### Crystals of space group Pm: density of states near the Fermi level, lattice parameter c and lattice parameter b

Using revPBE in SIESTA, the density of states near the Fermi level, lattice parameter c and lattice parameter b were calculated for 10 crystals of space group Pm, and the results are tabulated below.

| crystal | DOS within 0.2 eV of the Fermi level (states/eV per atom) | c (Å) | b (Å) |
|---|---|---|---|
| Co4Si3Ge | 0.47 | 6.07 | 2.98 |
| NiRu3Si4 | 0.47 | 6.34 | 3.00 |
| Co3PdSi3Ge | 0.44 | 6.12 | 3.18 |
| Ni2PtRuSi4 | 0.35 | 6.14 | 3.20 |
| Ni3PdSi4 | 0.29 | 5.86 | 3.37 |
| PdPt3Si4 | 0.25 | 6.08 | 3.59 |
| ZrTi2PdSi4 | 0.62 | 7.03 | 3.69 |
| HfTi3Si4 | 0.31 | 6.69 | 3.70 |
| ZrTi2NiSi4 | 0.62 | 6.94 | 3.72 |
| ZrTi2PtSi4 | 0.57 | 7.00 | 3.72 |

Splitting the table, the 3 crystals that contain zirconium give a mean density of states near the Fermi level of 0.60 states/eV per atom, and the rest give 0.37 states/eV per atom. Where the density of states near the Fermi level is higher, the lattice parameter c is mostly larger too. For Co4Si3Ge and HfTi3Si4 the order is different: Co4Si3Ge has the higher density of states near the Fermi level (0.47 states/eV per atom versus 0.31 states/eV per atom), while its lattice parameter c (6.07 Å) is smaller than that of HfTi3Si4 (6.69 Å).